Table of density and mean nearest-neighbour distance: crystals that contain nitrogen

Here are the density and mean nearest-neighbour distance of 10 crystals that contain nitrogen. None of these values is taken from experiment: each comes from my own HSE12s calculation in the unnamed code.

```
crystal,density (g/cm³),mean nearest-neighbour distance (Å)
TiMo3N4 (P-3m1),8.5,2.13
TaMo3N4 (P-3m1),11.0,2.14
TaNb7N8 (P-6m2),9.4,2.19
Ta5Nb3N8 (Amm2),12.9,2.19
ZrNbN2 (P4/mmm),7.9,2.23
TaN (NiAs type),15.5,2.20
VMo3N4 (P-3m1),8.7,2.11
In4CN2O (I-42m),6.8,2.16
NbN (rock salt),8.5,2.18
ZrN (rock salt),7.4,2.28
```

I find the largest mean nearest-neighbour distance for ZrN (2.28 Å) and the smallest for VMo3N4 (2.11 Å). No clear tendency links the density to the mean nearest-neighbour distance among these crystals.